# Calculation of layer spacing, effective hole mass and effective electron mass for sheets that contain tellurium

In the table, calculated values of the layer spacing, effective hole mass and effective electron mass are given for 6 sheets that contain tellurium. The calculations were performed with Quantum ESPRESSO 7.5 at the rev-vdW-DF2 level.

| crystal | form | layer spacing (Å) | hole mass (mₑ) | electron mass (mₑ) |
|---|---|---|---|---|
| GeSnBi4Te8 | 2 layers | 13.87 | 0.313 | 0.10 |
| GeBi2Te4 | 2 layers | 13.86 | 0.269 | 0.10 |
| Bi3SbTe6 | 2 layers | 10.31 | 0.268 | 0.08 |
| InSiTe3 | 3 layers | 7.12 | 0.289 | 0.25 |
| WTe2 | 2 layers | 7.10 | 0.417 | 0.46 |
| MoTe2 | 3 layers | 7.09 | 1.876 | 0.53 |

A larger effective electron mass is, in most cases, accompanied by a smaller layer spacing. Not every pair fits. For GeSnBi4Te8 the effective electron mass is 0.10 mₑ and the layer spacing is 13.87 Å. For Bi3SbTe6 they are 0.08 mₑ and 10.31 Å. The layer spacing of GeSnBi4Te8 is larger, although its effective electron mass is larger.